Results for films with (100) faces: calculated ionisation energy, electron affinity and minimum direct gap

For each of 10 films with (100) faces, the ionisation energy, electron affinity and minimum direct gap given in the table were obtained from WC calculations carried out with GPAW 26.7.0. The crystal structures used in these calculations had previously been relaxed with PBEsol.

```
crystal,crystal structure,film,ionisation energy (eV),electron affinity (eV),minimum direct gap (eV)
Al2GaP3(100),Imm2,5.8 Å,5.6,5.2,0.6
Si2Sn(100),I4_1/amd,"8.2 Å, H-capped",4.4,3.7,0.6
Ga3As2P(100),Pmn2_1,5.9 Å,5.2,4.9,0.8
ZnO(100),P4_2/mnm,11.1 Å,5.7,4.8,1.0
Bi2Se3(100),Pnma,5.8 Å,5.4,4.5,1.2
InAlN2(100),Pmn2_1,9.9 Å,5.6,4.2,1.3
HfTiO4(100),Pmma,5.8 Å,6.6,4.4,2.5
PbCl2(100),Pnma,15.1 Å,5.5,2.7,2.9
HfO2(100),–,"12 Å, O at the surface",7.8,3.9,3.9
SiO2(100),rutile,6.3 Å,8.6,4.0,4.7
```

On the whole, a larger minimum direct gap is accompanied by a higher ionisation energy. PbCl2(100) and ZnO(100) go against this tendency. PbCl2(100) has the larger minimum direct gap of the two (2.9 eV against 1.0 eV). Yet its ionisation energy is lower: 5.5 eV against 5.7 eV. The tendency is also not borne out by Bi2Se3(100) and Al2GaP3(100). In this case the crystal with the larger minimum direct gap, Bi2Se3(100) at 1.2 eV versus 0.6 eV, has the lower ionisation energy, 5.4 eV against 5.6 eV.